This table holds calculated values, not measured ones: the density, formation energy, elastic constant C11 and mean nearest-neighbour distance of 12 crystals with the cubic Laves structure, obtained with PET-OMat-S in UPET.

<table>
<tr><th>crystal</th><th>density (g/cm³)</th><th>formation energy (eV/atom)</th><th>C11 (GPa)</th><th>mean nearest-neighbour distance (Å)</th></tr>
<tr><td>NbMo2</td><td>9.12</td><td>0.1152</td><td>245.94</td><td>2.789</td></tr>
<tr><td>TiV2</td><td>5.53</td><td>0.0743</td><td>111.79</td><td>2.660</td></tr>
<tr><td>ThMg2</td><td>5.96</td><td>0.0112</td><td>86.43</td><td>3.198</td></tr>
<tr><td>NaBi2</td><td>7.04</td><td>−0.1460</td><td>33.45</td><td>3.516</td></tr>
<tr><td>Li2Pb</td><td>5.74</td><td>−0.1687</td><td>36.73</td><td>2.990</td></tr>
<tr><td>KPb2</td><td>6.83</td><td>−0.1814</td><td>23.46</td><td>3.585</td></tr>
<tr><td>TaCo2</td><td>13.10</td><td>−0.2253</td><td>341.55</td><td>2.512</td></tr>
<tr><td>CsBi2</td><td>7.69</td><td>−0.2859</td><td>50.79</td><td>3.677</td></tr>
<tr><td>RbBi2</td><td>7.33</td><td>−0.2940</td><td>47.08</td><td>3.626</td></tr>
<tr><td>KBi2</td><td>6.87</td><td>−0.3053</td><td>42.27</td><td>3.588</td></tr>
<tr><td>LuAl2</td><td>6.52</td><td>−0.4874</td><td>173.02</td><td>2.899</td></tr>
<tr><td>LaAl2</td><td>4.73</td><td>−0.5093</td><td>139.22</td><td>3.048</td></tr>
</table>

As a tendency, the mean nearest-neighbour distance falls as the elastic constant C11 rises in this table. Compare CsBi2 with NaBi2. Although CsBi2 has the higher elastic constant C11, 50.79 GPa against 33.45 GPa, its mean nearest-neighbour distance of 3.677 Å is larger than that of NaBi2, 3.516 Å. The tendency is likewise broken by ThMg2 and Li2Pb: the elastic constant C11 is higher for ThMg2 (86.43 GPa) than for Li2Pb (36.73 GPa), but the mean nearest-neighbour distance is larger for ThMg2 (3.198 Å) than for Li2Pb (2.990 Å).